### Substitution energy and density of states near the Fermi level computed for point defects in crystals that contain indium

Here are 14 point defects in crystals that contain indium. For each I give the substitution energy and density of states near the Fermi level as I calculated them at the r2SCAN level with VASP.

| crystal | crystal structure | defect | substitution energy (eV) | DOS within 0.4 eV of the Fermi level (states/eV per atom) |
|---|---|---|---|---|
| In2AuSn2 | C222 | Ag-doped, cell of 30 atoms | 0.648 | 0.38 |
| Sc4InN3 | P6_3/mmc | Zr-doped, cell of 48 atoms | 0.412 | 0.25 |
| In3AsP2 | P-3m1 | Si-doped, cell of 24 atoms | 1.277 | 0.44 |
| AlInIr6 | P4/mmm | Au-doped, cell of 32 atoms | 0.141 | 0.91 |
| Ti2InC | P6_3/mmc | Mg-doped, cell of 32 atoms | 0.793 | 0.38 |
| Nb3In | Pm-3n | Al-doped, cell of 32 atoms | -0.755 | 1.23 |
| InP | rock salt | S-doped, cell of 32 atoms | -1.600 | 0.41 |
| Na3In2Ag | Fd-3m | Au-doped, cell of 24 atoms | -0.659 | 0.33 |
| InB2As2P | P3m1 | C-doped, cell of 24 atoms | 2.927 | 0.12 |
| Sc3InN | Pm-3m | Pb-doped, cell of 35 atoms | 0.288 | 0.48 |
| InTe | rock salt | Sn-doped, cell of 32 atoms | 0.378 | 0.43 |
| ScInCu | P6_3/mmc | Nb-doped, cell of 36 atoms | 1.247 | 0.58 |
| In2Ag | I4/mcm | Au-doped, cell of 24 atoms | -0.498 | 0.37 |
| AgInTe2 | R-3m | Hg-doped, cell of 28 atoms | 0.989 | 0.45 |

There is no pattern I can make out linking substitution energy to density of states near the Fermi level for these crystals. C-doped InB2As2P comes out on top in substitution energy at 2.927 eV, while S-doped InP sits at the bottom with -1.600 eV.

These are neutral defects, with energies referred to the pure elements for the atoms added or removed.